Calculated volume per atom, band gap on the k-point mesh and maximum atomic spin moment for crystals that contain oxygen

I calculated the volume per atom, band gap on the k-point mesh and maximum atomic spin moment of 13 crystals that contain oxygen with PBE+U, using VASP 6.6.1, and collected the results in the following table. Zero stands for any gap under 0.1 eV. Unlike the other columns, the mean atomic mass did not come from the calculations, since it follows from the formula alone.

| crystal | structure | volume per atom (Å³) | gap on the k-point mesh (eV) | mean atomic mass (u) | max. spin moment of an atom (μB) |
|---|---|---|---|---|---|
| Li8CrO6 | P6_3cm | 9.61 | 2.3 | 14 | 2.0 |
| Na2VFeO4 | C2 | 11.06 | 1.6 | 27 | 4.3 |
| Na3Li3NiO4 | P6_3mc | 11.91 | 1.8 | 19 | 1.7 |
| Ca3TiNiO6 | R-3c | 12.22 | 3.2 | 29 | 1.8 |
| CaV2NiO7 | Pmmn | 13.10 | 0.0 | 28 | 1.8 |
| Sr3MnRuO7 | I4mm | 13.19 | 0.0 | 44 | 3.5 |
| BaNb4V2O16 | Amm2 | 13.26 | 0.9 | 38 | 0.0 |
| La2YCr3O9 | P6_3cm | 13.88 | 1.1 | 44 | 2.9 |
| SrEu3Ta4O14 | Immm | 14.11 | 0.2 | 68 | 6.7 |
| Ba5Nb4MnO15 | R-3m | 14.40 | 0.0 | 54 | 4.6 |
| CsMn2O3 | R-3m | 19.59 | 0.2 | 48 | 4.6 |
| K5V2TlO7 | Pc | 19.71 | 1.3 | 41 | 1.0 |
| Cs4Rb2Mn2O5 | C2/m | 26.37 | 0.8 | 69 | 4.4 |

When the crystals were compared, those with a higher mean atomic mass mostly also had a larger volume per atom. The trend was broken by SrEu3Ta4O14 and K5V2TlO7: although the mean atomic mass of SrEu3Ta4O14 (68 u) was higher than that of K5V2TlO7 (41 u), its volume per atom (14.11 Å³) was smaller than that of K5V2TlO7 (19.71 Å³). The 4 crystals that contain manganese had a mean volume per atom of 18.39 Å³, while the mean for the remaining crystals was 13.21 Å³. Cs4Rb2Mn2O5 had the largest volume per atom of all the crystals, 26.37 Å³, whereas the volume per atom of Li8CrO6 was the smallest, 9.61 Å³. For SrEu3Ta4O14 and Cs4Rb2Mn2O5, the mean atomic mass was nearly equal, 68 u against 69 u, yet the volume per atom differed clearly, 14.11 Å³ against 26.37 Å³.